### Calculated band gaps of crystals of space group Cm

Calculations with SCAN, run in VASP, provide the band gaps of the 8 crystals of space group Cm below. The geometries rest on a prior relaxation with r2SCAN, a different method from the one used for the values. The formula gives the mean atomic mass directly. It is not an outcome of the calculations.

| crystal | mean atomic mass (u) | band gap (eV) |
|---|---|---|
| Al3BN4 | 18 | 4.092 |
| Ga3AlN4 | 37 | 2.780 |
| Si7Sn | 39 | 0.369 |
| AlIn3N4 | 53 | 0.677 |
| Lu2TiNbO7 | 55 | 0.369 |
| Zr2HfMoN4 | 64 | 0.000 |
| GaIn3Sb2As2 | 101 | 0.000 |
| Hg7Te5Se2 | 157 | 0.000 |

As a rule, the band gap is smaller where the mean atomic mass is higher, with some exceptions. Compared with Si7Sn, AlIn3N4 has a higher mean atomic mass (53 u against 39 u) and still a band gap that is larger (0.677 eV against 0.369 eV). The 3 crystals that contain aluminium have a mean band gap of 2.516 eV, the others a mean of 0.148 eV.